### Computed distance to the site's neighbours, change in volume per atom and substitution energy of yttrium-doped crystals

Below are 11 yttrium-doped crystals. For each, the distance to the site's neighbours, change in volume per atom and substitution energy were calculated with PBE, using GPAW 26.7.0.

```
crystal   crystal structure                     defect  mean distance to neighbours (Å)  change in volume (%)  substitution energy (eV)
La4Bi3                I-43d  Y-doped, cell of 28 atoms                             3.51                 -0.94                     0.319
LiSc2Ga2             P4/mbm  Y-doped, cell of 30 atoms                             3.28                  1.50                    -0.026
CaCdF4               P4/mmm  Y-doped, cell of 24 atoms                             2.28                  3.56                    -5.436
BaCaSi4                P2/m  Y-doped, cell of 24 atoms                             3.08                 -3.73                     0.093
SrAl4                I4/mmm  Y-doped, cell of 25 atoms                             3.46                 -2.09                     0.166
ScFe2           cubic Laves  Y-doped, cell of 24 atoms                             2.97                  1.66                     0.729
SrCaF4               P4/mmm  Y-doped, cell of 24 atoms                             2.36                  1.05                     1.864
Li                      bcc  Y-doped, cell of 54 atoms                             3.20                  1.07                     0.702
SrC2                 I4/mmm  Y-doped, cell of 24 atoms                             2.75                 -5.01                    -0.163
CaH2                   Pnma  Y-doped, cell of 24 atoms                             2.28                 -0.65                     0.471
BaPt2S3            P4_12_12  Y-doped, cell of 24 atoms                             3.37                 -0.07                     1.556
```

No clear connection between the substitution energy and the change in volume per atom can be seen here. At the top of the range lies Y-doped SrCaF4, with a substitution energy of 1.864 eV. At the bottom lies Y-doped CaCdF4, with -5.436 eV.